We calculated the surface energy, density of states near the Fermi level and mean nearest-neighbour distance of 19 films that contain carbon at the PBEsol level with GPAW 26.7.0. The values are listed in the table below.

| crystal | crystal structure | film | surface energy (J/m²) | DOS within 0.2 eV of the Fermi level (states/eV per atom) | mean nearest-neighbour distance (Å) |
|---|---|---|---|---|---|
| Ta2NbC3(10-10) | P-3m1 | 10.9 Å | 3.7 | 0.409 | 2.1135 |
| TiTaC(11-20) | R3m | 4.6 Å | 3.4 | 1.004 | 2.0502 |
| TaMoC2(11-20) | P-6m2 | 5.9 Å | 3.3 | 0.688 | 2.0738 |
| TiMoC2(11-20) | R-3m | 4.5 Å | 3.3 | 0.415 | 2.0798 |
| ZrTiMo2C4(010) | C2/m | 7.7 Å | 3.2 | 0.551 | 2.0747 |
| LuNi2B2C(100) | I4/mmm | 5.1 Å | 2.6 | 0.519 | 1.8147 |
| TaC(110) | zinc blende | 10.2 Å | 2.5 | 0.422 | 2.0377 |
| VSiC2(11-20) | P3m1 | 4.7 Å | 2.4 | 0.395 | 1.8473 |
| Mo6C5(110) | C2/m | 13.2 Å | 2.1 | 0.444 | 2.0407 |
| HfTa2C3(001) | I4/mmm | 20.2 Å | 1.9 | 0.328 | 2.1988 |
| NbC(001) | rock salt | 4.4 Å | 1.8 | 0.351 | 2.1225 |
| Ge3C2(110) | Imm2 | 4.9 Å | 1.7 | 0.309 | 2.0042 |
| ZrVC2(110) | P4/mmm | 4.4 Å | 1.5 | 0.628 | 2.0617 |
| LiMoC2(11-20) | R-3m | 9.2 Å | 1.3 | 0.385 | 2.0029 |
| Si3GeC2(100) | I-4m2 | 9.8 Å | 1.1 | 0.131 | 1.9609 |
| MoCS(010) | Cmc2_1 | 20.2 Å | 1.1 | 0.414 | 1.8693 |
| Si7C(11-20) | P3m1 | 5.4 Å | 1.0 | 0.206 | 2.1661 |
| Si2C(001) | Fd-3m | 6.1 Å | 0.9 | 0.359 | 1.9857 |
| Si3Ge4C(11-20) | P3m1 | 5.6 Å | 0.6 | 0.253 | 2.2373 |

We find no consistent trend linking the mean nearest-neighbour distance to the density of states near the Fermi level among the entries listed. The values of mean nearest-neighbour distance span the interval between 1.8147 Å, for LuNi2B2C(100), and 2.2373 Å, for Si3Ge4C(11-20).